Set: 19 crystals of space group Ibam. Quantities: density, mean nearest-neighbour distance and formation energy. Source: MACE-MPA-0 calculations in MACE 0.3.16.

| crystal | density (g/cm³) | mean nearest-neighbour distance (Å) | formation energy (eV/atom) |
|---|---|---|---|
| ZnSiO3 | 3.234 | 1.7033 | -2.40 |
| ZnGeO3 | 4.221 | 1.8067 | -1.70 |
| LiAg3O2 | 6.870 | 2.1028 | -0.66 |
| CuAg3O2 | 7.731 | 2.1306 | -0.20 |
| Na2ZnO2 | 3.430 | 2.1337 | -1.47 |
| Na3LiO2 | 1.930 | 2.1686 | -1.22 |
| LiGaSe2 | 3.792 | 2.5198 | -0.86 |
| WSiGe | 10.944 | 2.6189 | -0.14 |
| Na2ZnSe2 | 3.647 | 2.6701 | -0.95 |
| NaAlHg2As2 | 6.393 | 2.6878 | -0.16 |
| Cs2SiP2 | 3.592 | 2.7642 | -0.50 |
| Sr2I2O | 4.487 | 2.8008 | -2.31 |
| Cs2SiAs2 | 4.125 | 2.8663 | -0.47 |
| K2NaAlAs2 | 2.812 | 2.8879 | -0.58 |
| Cs2MnS2 | 3.742 | 2.9073 | -0.99 |
| Sr2SBr2 | 3.311 | 2.9489 | -2.13 |
| Ba2I2O | 4.847 | 2.9795 | -2.34 |
| Sr2SI2 | 3.812 | 3.0347 | -1.90 |
| Sr2HgBi2 | 7.174 | 3.1649 | -0.66 |

Sorting by formation energy does not sort the mean nearest-neighbour distance in any clear way. The mean nearest-neighbour distance spans from 1.7033 Å for ZnSiO3 to 3.1649 Å for Sr2HgBi2.